**Calculated band gap and net spin moment per atom for crystals of three elements**

For 11 crystals of three elements, the table gives the band gap and net spin moment per atom as calculated with PBE0 in VASP. Before these calculations, the crystal structures had been relaxed with PBE. The mean atomic mass column is derived from the formula, not computed.

<table>
<tr><th>crystal</th><th>structure</th><th>band gap (eV)</th><th>net moment per atom (μB)</th><th>mean atomic mass (u)</th></tr>
<tr><td>K2NiF4</td><td>I4/mmm</td><td>7.137</td><td>0.000</td><td>30.41</td></tr>
<tr><td>CoNiF4</td><td>Cmmm</td><td>5.487</td><td>0.167</td><td>32.27</td></tr>
<tr><td>LiFeF4</td><td>I4_1/amd</td><td>5.108</td><td>0.833</td><td>23.13</td></tr>
<tr><td>ZnCr2S4</td><td>spinel</td><td>2.422</td><td>0.857</td><td>42.52</td></tr>
<tr><td>Gd2TeO2</td><td>I4/mmm</td><td>2.437</td><td>2.800</td><td>94.82</td></tr>
<tr><td>ZnCr2Se4</td><td>spinel</td><td>1.876</td><td>0.857</td><td>69.32</td></tr>
<tr><td>BiFeO3</td><td>R3c</td><td>4.014</td><td>0.000</td><td>62.56</td></tr>
<tr><td>MnAs2O6</td><td>P-31m</td><td>3.467</td><td>0.556</td><td>33.42</td></tr>
<tr><td>ErNbO4</td><td>Cmmm</td><td>4.591</td><td>0.500</td><td>54.03</td></tr>
<tr><td>MnCdTe2</td><td>R3m</td><td>2.082</td><td>1.250</td><td>105.64</td></tr>
<tr><td>KNiF3</td><td>cubic perovskite</td><td>6.012</td><td>0.400</td><td>30.96</td></tr>
</table>

On the whole, the band gap is smaller where the net spin moment per atom is larger. One exception is Gd2TeO2 compared with ZnCr2Se4: a larger net spin moment per atom (2.800 μB against 0.857 μB), but a larger band gap (2.437 eV against 1.876 eV). The 3 crystals that contain nickel have a mean net spin moment per atom of 0.189 μB, the others one of 0.957 μB.